Elastic constant C44, elastic constant C12 and maximum zone-centre phonon frequency without LO shift computed for crystals of three elements

For 19 crystals of three elements we compute the elastic constant C44, elastic constant C12 and maximum zone-centre phonon frequency without LO shift with PBE, using GPAW 26.7.0, and collect the results in the table below.

\begin{tabular}{lrrrr}
\hline
crystal & structure & C44 (GPa) & C12 (GPa) & max. phonon at Γ, no LO shift (cm⁻¹) \\
\hline
Nb2SiC & P4/mmm & 74 & 176.2 & 485 \\
NbSiC2 & P-4m2 & 60 & 82.6 & 677 \\
NaAgCl2 & P4/mmm & 10 & 27.8 & 186 \\
K3SI & R3 & 8 & 4.9 & 209 \\
CuAgBr2 & R3m & 6 & 25.5 & 156 \\
TaCo2Ru & P4/mmm & 174 & 229.9 & 230 \\
RbLaCl4 & R-3m & 11 & 19.8 & 234 \\
Ru2SiAs & Heusler & 100 & 167.3 & 258 \\
Ta2VC3 & P-3m1 & 234 & 156.8 & 664 \\
InCuTe2 & P3m1 & 12 & 33.5 & 182 \\
ScAsO4 & I-4 & 4 & -7.2 & 926 \\
TiSiC2 & R3m & 30 & 104.7 & 739 \\
MoSiC2 & P6\_3mc & 55 & 140.6 & 758 \\
TiNbRu2 & Heusler & 79 & 191.3 & 209 \\
In2BP3 & I-4m2 & 47 & 34.3 & 596 \\
YPdBi & half-Heusler & 39 & 55.4 & 152 \\
Si6SnPb & R3m & 37 & 40.4 & 430 \\
TiSiO4 & F-43m & 34 & 100.3 & 1054 \\
GaInS3 & R3c & 14 & 73.0 & 335 \\
\hline
\end{tabular}

The elastic constant C12 does not follow the maximum zone-centre phonon frequency without LO shift in any evident way here. A mean maximum zone-centre phonon frequency without LO shift of 665 cm⁻¹ characterizes the 5 crystals that contain carbon, compared with 368 cm⁻¹ for the others.